For 11 crystals of three elements, densities of states near the Fermi level were calculated with PBE in GPAW and are tabulated below. The geometries come from an earlier PBEsol relaxation. The mean atomic mass is taken from the formula rather than computed.

| crystal | structure | DOS within 0.2 eV of the Fermi level (states/eV per atom) | mean atomic mass (u) |
|---|---|---|---|
| Au3SnSb | P2/m | 0.333 | 166 |
| GaAu2Sb | Pmn2_1 | 0.383 | 146 |
| FeBiCl | Pmn2_1 | 0.752 | 100 |
| CuAg2Sn | Heusler | 0.216 | 99 |
| CoNiSn2 | Pnnm | 0.576 | 89 |
| LaRu3Si2 | P6/mmm | 0.922 | 83 |
| ZnNiAg | P-62m | 0.427 | 77 |
| TaNbC2 | P4/mmm | 0.337 | 74 |
| CoSbS | Pmn2_1 | 0.164 | 71 |
| TiMoN2 | R3m | 0.549 | 43 |
| ZrTiSi4 | Amm2 | 0.230 | 42 |

Of all entries, LaRu3Si2 has the highest density of states near the Fermi level, at 0.922 states/eV per atom, and CoSbS the lowest, at 0.164 states/eV per atom. Sorting by the density of states near the Fermi level gives no clear trend in the mean atomic mass. Although Au3SnSb and TaNbC2 nearly match in density of states near the Fermi level (0.333 states/eV per atom against 0.337 states/eV per atom), their mean atomic masses are clearly apart, 166 u against 74 u.